Using the unnamed code at the r2SCAN level, the net spin moment per atom and work function were computed for 15 films that contain palladium, and the table below reports them. These calculations start from structures relaxed in a preceding step with PBE.

| crystal | crystal structure | film | net moment per atom (μB) | work function (eV) |
|---|---|---|---|---|
| VNi2Pd2Si2Ge(010) | – | 12 Å, V at the surface | 0.41 | 3.87 |
| NiPd5(10-10) | P-3m1 | 9.6 Å | 0.48 | 4.84 |
| NiPd(10-11) | R-3m | 7.0 Å | 0.60 | 4.76 |
| Ni2Pd(11-20) | P-3m1 | 6.6 Å | 0.67 | 4.53 |
| Ni4Pd(10-11) | R-3m | 8.9 Å | 0.71 | 4.62 |
| Ni2PdPt(110) | Pmmm | 6.5 Å | 0.72 | 4.83 |
| MnZnPd4(010) | P2_1/m | 4.1 Å | 0.83 | 4.66 |
| CoPd(100) | C2/m | 17.4 Å | 1.18 | 4.81 |
| GdPd2P2(100) | I4/mmm | 8.2 Å | 1.45 | 4.08 |
| GdPdRuSi2(100) | I-4m2 | 8.2 Å | 1.47 | 4.06 |
| FeCoPd2(110) | Pmmm | 8.8 Å | 1.49 | 4.71 |
| MnCo2Pd(110) | P4mm | 7.8 Å | 2.06 | 4.47 |
| Fe2CoPd(110) | P4/mmm | 7.8 Å | 2.08 | 4.62 |
| Fe3CoPd(0001) | – | 8 Å, Pd at the surface | 2.19 | 4.40 |
| Fe6CoPd(010) | – | 8 Å, Pd at the surface | 2.40 | 4.86 |

The values for work function and net spin moment per atom appear unrelated in this table.